For 9 crystals of space group P4/mmm that contain antimony we have calculated the volume per atom, density, Poisson's ratio and heat capacity at 300 K with PBEsol, using VASP, and the results are collected in the following table.

| crystal | volume per atom (Å³) | density (g/cm³) | Poisson's ratio | isobaric heat capacity at 300 K (J/(K·mol of atoms)) |
|---|---|---|---|---|
| SrCa2SbN | 23.970 | 4.2 | 0.1747 | 23.4 |
| Sr2CaSbN | 25.598 | 4.6 | 0.1788 | 23.7 |
| Sc2SbP | 21.431 | 4.7 | 0.2617 | 23.8 |
| Y2SbP | 25.429 | 5.4 | 0.2426 | 24.2 |
| YScSb2 | 26.714 | 5.9 | 0.2656 | 24.3 |
| La2SbP | 30.233 | 5.9 | 0.2612 | 24.5 |
| La2SbAs | 31.103 | 6.3 | 0.2628 | 24.6 |
| Sc2BiSb | 25.365 | 6.9 | 0.2839 | 24.2 |
| La2BiSb | 34.365 | 7.4 | 0.2722 | 24.8 |

The Poisson's ratio is highest for Sc2BiSb, where it reaches 0.2839, and lowest for SrCa2SbN, where it comes to 0.1747. In most cases, a crystal with a higher density also has a higher Poisson's ratio, though this should be read as a tendency rather than a strict rule. Y2SbP is one case that doesn't fit. Its density of 5.4 g/cm³ is higher than the 4.7 g/cm³ of Sc2SbP. Its Poisson's ratio of 0.2426 is lower than the 0.2617 of Sc2SbP.